This table presents the volume per atom and Poisson's ratio of 10 crystals of four elements. The values were computed with MACE-MPA-0 using MACE.

| crystal | structure | volume per atom (Å³) | Poisson's ratio |
|---|---|---|---|
| Ti2NbSi4Ge2 | C222 | 14.782 | 0.23 |
| RbLiBi2O6 | R3 | 14.942 | 0.23 |
| HfSiCN | P4/mmm | 10.896 | 0.29 |
| Sr2ZrNbO6 | P4/mmm | 14.193 | 0.29 |
| V2SiSnO8 | Imm2 | 10.307 | 0.30 |
| BaCaNb2O6 | P4mm | 13.854 | 0.31 |
| Cs2NaCuO2 | C2/m | 30.885 | 0.33 |
| ZnCdC2O6 | R32 | 10.902 | 0.33 |
| TiAlNiRh | P4mm | 13.517 | 0.36 |
| MgCd2HgS4 | P1 | 25.693 | 0.36 |

The values of the Poisson's ratio and the volume per atom vary independently of each other in this table, as far as can be seen. Of all the entries, Cs2NaCuO2 shows the largest volume per atom (30.885 Å³) and V2SiSnO8 the smallest (10.307 Å³).